The minimum direct gap and effective electron mass of 10 crystals that contain indium were computed with TPSS in VASP 6.6.1. The table collects the results. All structures were first relaxed with r2SCAN. The mean atomic mass follows directly from the formula and was not calculated.

```
crystal           minimum direct gap (eV)  mean atomic mass (u)  electron mass (mₑ)
Sc2Al3InN6 (Cm)                      2.07                 30.81               0.579
Al5InSb5As (Cm)                      0.74                 77.79               0.104
YScIn2N4 (I-4m2)                     1.32                 52.44               0.177
YSc2InN4 (Cmmm)                      0.81                 43.71               0.300
InBO3 (R-3c)                         3.47                 34.73               0.425
LaMgInO4 (I4mm)                      1.79                 48.86               0.279
Sr2In2O5 (Ima2)                      1.13                 53.88               0.298
In2O3 (Pbcn)                         1.04                 55.53               0.142
Al2In3Sb5 (C2)                       0.52                100.72               0.035
Al3InO6 (Cm)                         3.63                 29.18               0.337
```

The minimum direct gap ranges from 0.52 eV for Al2In3Sb5 to 3.63 eV for Al3InO6. In general, a larger minimum direct gap goes with a lower mean atomic mass, with some exceptions.

Compare YScIn2N4 and YSc2InN4. The minimum direct gap is 1.32 eV for YScIn2N4 and 0.81 eV for YSc2InN4. The mean atomic mass of YScIn2N4, 52.44 u, is nevertheless higher than that of YSc2InN4, 43.71 u. The mean minimum direct gap is 2.21 eV over the 5 crystals that contain oxygen and 1.09 eV over the remaining ones.